# Table of Young's modulus and maximum zone-centre phonon frequency without LO shift for crystals that contain gold

The table lists Young's modulus and maximum zone-centre phonon frequency without LO shift for 10 crystals that contain gold, calculated at the PET-MAD-S 1.6 level with UPET 0.3.1.

```
crystal    structure  Young's modulus (GPa)  max. phonon at Γ, no LO shift (cm⁻¹)
InAuSn2       P4/mmm                     27                                 128.1
Ba2AuP       Heusler                     57                                 142.3
Sr2AuP       Heusler                     71                                 158.6
InAuSb2          R3m                     22                                 165.9
In2Ag3Au3       Pmm2                     47                                 172.9
Ca2AuP       Heusler                     77                                 193.0
CuAuSn2         Pnnm                     64                                 213.3
Li3AuBr4      I4/mmm                     36                                 216.8
GaAuTeSe        P3m1                     21                                 258.7
Ca2AuN           R3m                     81                                 397.2
```

Sorting by Young's modulus does not bring the maximum zone-centre phonon frequencies without LO shift into any clear order. Going down the group in Ca2AuP 77 GPa, Sr2AuP 71 GPa, Ba2AuP 57 GPa, the Young's modulus drops at every step.